Calculated with PBEsol in the unnamed code: c-axis phonon-limited resistivity at 300 K and electron–phonon coupling constant of 10 crystals that contain tungsten. The mean atomic mass is not a calculated result. It follows from the formula.

```
crystal  structure  c-axis phonon-limited resistivity at 300 K (μΩ cm)  electron–phonon coupling λ  mean atomic mass (u)
Ti3WC4      I4/mmm                                                27.0                        0.50                    47
TiWC2        P-6m2                                               107.0                        0.98                    64
WMo3N4       P-6m2                                                64.2                        0.62                    66
ZrWC2        P-6m2                                                15.9                        0.29                    75
TiW2N3       P-6m2                                                45.3                        0.60                    76
TaWC2        P-6m2                                               148.3                        0.55                    97
W3Mo2       I4/mmm                                                 6.0                        0.33                   149
NbW2        I4/mmm                                                 3.9                        0.16                   154
TiW7         P-4m2                                                35.9                        0.48                   167
IrW         P4/mmm                                                 7.8                        0.34                   188
```

- Of all entries, TaWC2 shows the highest c-axis phonon-limited resistivity at 300 K (148.3 μΩ cm) and NbW2 the lowest (3.9 μΩ cm).
- The table shows a tendency: a higher c-axis phonon-limited resistivity at 300 K goes mostly with a larger electron–phonon coupling constant.
- The tendency does not always hold. For TaWC2, the c-axis phonon-limited resistivity at 300 K is higher than for WMo3N4 (148.3 μΩ cm against 64.2 μΩ cm), and still its electron–phonon coupling constant is smaller (0.55 against 0.62).
- Mean c-axis phonon-limited resistivity at 300 K: 74.5 μΩ cm for the 4 crystals that contain carbon, 27.2 μΩ cm for the others.